Crystals of space group Pmmm that contain tungsten: density, density of states near the Fermi level and mean nearest-neighbour distance

This table contains density, density of states near the Fermi level and mean nearest-neighbour distance of 13 crystals of space group Pmmm that contain tungsten. The values come from PBEsol calculations run in SIESTA. The mean atomic mass follows directly from the composition and is not a calculation result.

| crystal | density (g/cm³) | mean atomic mass (u) | DOS within 0.2 eV of the Fermi level (states/eV per atom) | mean nearest-neighbour distance (Å) |
|---|---|---|---|---|
| AgPtW3Mo3 | 15.4 | 143 | 0.7 | 2.7829 |
| TaNbW2 | 16.1 | 160 | 0.7 | 2.7738 |
| Nb3AgPtW3 | 14.3 | 142 | 1.0 | 2.7633 |
| Ta3AgPtW3 | 17.7 | 175 | 0.8 | 2.7622 |
| TaW2Mo | 16.7 | 161 | 0.4 | 2.7458 |
| TiTaW2 | 15.4 | 149 | 1.2 | 2.7441 |
| TaRu2W | 15.6 | 142 | 1.1 | 2.7231 |
| TaVW2 | 16.1 | 150 | 0.9 | 2.7177 |
| TiAl2W | 7.7 | 71 | 0.5 | 2.7055 |
| ZrWSi2 | 8.7 | 83 | 0.6 | 2.6293 |
| CoNiW2 | 15.7 | 121 | 0.7 | 2.6191 |
| CoNiPtW | 16.3 | 124 | 1.3 | 2.5626 |
| Al3Co2CuW2 | 10.0 | 79 | 0.8 | 2.5510 |

Crystals with a larger mean nearest-neighbour distance tend to have a higher mean atomic mass as well. AgPtW3Mo3 and TaW2Mo do not follow this tendency. AgPtW3Mo3 has the larger mean nearest-neighbour distance (2.7829 Å against 2.7458 Å), but its mean atomic mass is lower (143 u against 161 u). Of all entries, AgPtW3Mo3 shows the largest mean nearest-neighbour distance (2.7829 Å) and Al3Co2CuW2 the smallest (2.5510 Å).